### Mean nearest-neighbour distance, density and effective electron mass across crystals of space group Pmm2, as calculated

The table below lists the mean nearest-neighbour distance, density and effective electron mass of 13 crystals of space group Pmm2, all calculated with PBE+D3(BJ) in GPAW.

| crystal | mean nearest-neighbour distance (Å) | density (g/cm³) | electron mass (mₑ) |
|---|---|---|---|
| AlB3N4 | 1.501 | 2.4 | 0.85 |
| B2PN | 1.557 | 2.3 | 0.59 |
| ZrGePb2O6 | 2.007 | 8.1 | 0.76 |
| ZnCd2SnO4 | 2.068 | 6.3 | 0.70 |
| MgSn3O4 | 2.110 | 5.4 | 0.41 |
| ZnSn3O4 | 2.118 | 5.9 | 0.48 |
| TiHgCl2O2 | 2.179 | 5.3 | 0.74 |
| In2BrClO2 | 2.304 | 5.0 | 0.29 |
| ZrTiI2N2 | 2.335 | 5.3 | 0.34 |
| AlGa3P4 | 2.367 | 3.6 | 0.32 |
| Al4SbAsP2 | 2.428 | 3.3 | 0.27 |
| W3MoTe4Se4 | 2.593 | 9.2 | 0.57 |
| CdPbTeSe | 2.786 | 5.9 | 0.28 |

As a rule, though not without exceptions, the effective electron mass is smaller where the mean nearest-neighbour distance is larger. W3MoTe4Se4 and In2BrClO2 do not fit the pattern. The mean nearest-neighbour distance of W3MoTe4Se4, 2.593 Å, is larger than that of In2BrClO2, 2.304 Å, but its effective electron mass is larger: 0.57 mₑ versus 0.29 mₑ. TiHgCl2O2 and B2PN also go against the trend: TiHgCl2O2 has the larger mean nearest-neighbour distance, 2.179 Å against 1.557 Å, yet its effective electron mass is larger than that of B2PN, 0.74 mₑ against 0.59 mₑ. Al4SbAsP2 has the smallest effective electron mass in the set, 0.27 mₑ, while that of AlB3N4 is the largest, at 0.85 mₑ.